For 7 crystals of space group Cm, the table gives the minimum optical phonon frequency and density as calculated with PET-MAD-S 1.6+D3(BJ) in UPET.

```
crystal       min. optical phonon at Γ (cm⁻¹)  density (g/cm³)
AlB2PN2                                 183.6             2.27
AsP5                                     79.8             3.13
AlGa2In3P6                               60.9             4.26
Ga5InTe6                                 42.7             5.46
Ga3In3Te2Se4                             40.6             5.40
Ga2InSb3                                 39.3             5.64
Bi2Sb2Te3S3                              33.1             6.41
```

Where the minimum optical phonon frequency is higher, the density is mostly lower. An exception is Ga5InTe6: its minimum optical phonon frequency is higher than that of Ga3In3Te2Se4 (42.7 cm⁻¹ against 40.6 cm⁻¹), yet its density is higher (5.46 g/cm³ against 5.40 g/cm³).